## Calculated maximum atomic spin moment and density of states near the Fermi level for crystals of space group Fm-3m

The following table gives the maximum atomic spin moment and density of states near the Fermi level of 18 crystals of space group Fm-3m. The values are results of LDA calculations carried out in VASP. Mean atomic masses were obtained from the formulae rather than computed.

```
crystal     max. spin moment of an atom (μB)  mean atomic mass (u)  DOS within 0.2 eV of the Fermi level (states/eV per atom)
CoW3                                   0.843                 152.6                                                       1.12
Sr2TiMnSe6                             2.685                  75.2                                                       0.49
Fe3Sn                                  2.504                  71.6                                                       0.86
Cr3Te                                  1.375                  70.9                                                       1.25
La2RuBiO6                              0.480                  68.4                                                       0.46
Mn6GaPdN2                              0.275                  53.4                                                       1.10
La2MnRuO6                              2.459                  53.0                                                       0.30
La2ScRuO6                              0.240                  52.0                                                       0.43
Sr2CuWO6                               0.618                  51.9                                                       0.22
Ba2ScRuO6                              1.155                  51.7                                                       0.50
Sr2HfFeO6                              1.616                  50.6                                                       0.33
BaLaFe2O6                              2.544                  48.4                                                       0.35
Sr2MgReO6                              0.000                  48.2                                                       0.42
La2AlFeO6                              0.861                  45.7                                                       0.43
K2MoCl6                                1.530                  43.0                                                       0.47
Ti3Al                                  0.438                  42.6                                                       1.63
Sr2ScRuO6                              0.875                  41.7                                                       0.51
Ca2ScRuO6                              0.718                  32.2                                                       0.51
```

Of the crystals in the table, Sr2TiMnSe6 has the largest maximum atomic spin moment, at 2.685 μB, and Sr2MgReO6 the smallest, at 0.000 μB. No clear relation between the mean atomic mass and the maximum atomic spin moment appears in this table. With nearly equal mean atomic mass, 71.6 u for Fe3Sn and 70.9 u for Cr3Te, the two crystals differ clearly in maximum atomic spin moment: 2.504 μB against 1.375 μB.